# Volume per atom and formation energy for a set of crystals that contain barium

For 7 crystals that contain barium, the volume per atom and formation energy were calculated with PET-OMAD-S, using UPET. The values are collected below. Unlike the other columns, the mean atomic mass comes from the formula, not from the calculations.

| crystal | structure | volume per atom (Å³) | mean atomic mass (u) | formation energy (eV/atom) |
|---|---|---|---|---|
| Ba3Lu2S6 | I4/mmm | 28.20 | 86.75 | −1.986 |
| Ba2TiNbS6 | P-3m1 | 22.30 | 60.78 | −1.649 |
| BaPb3Se4 | Pm-3m | 30.30 | 134.35 | −0.888 |
| BaCaPd4Bi4 | I4/mmm | 25.41 | 143.90 | −0.436 |
| BaMgIn3 | I-4m2 | 28.55 | 101.22 | −0.388 |
| Ba3ZnCd2 | P-3m1 | 34.62 | 117.03 | −0.222 |
| BaSr3 | Fm-3m | 52.92 | 100.05 | 0.005 |

The volume per atom ranges from 22.30 Å³ for Ba2TiNbS6 up to 52.92 Å³ for BaSr3. The formation energy and the volume per atom tend to go together. A higher formation energy usually comes with a larger volume per atom. Ba2TiNbS6 and Ba3Lu2S6 go the other way. Although the formation energy of Ba2TiNbS6 is higher (−1.649 eV/atom versus −1.986 eV/atom), its volume per atom of 22.30 Å³ is smaller than the 28.20 Å³ found for Ba3Lu2S6.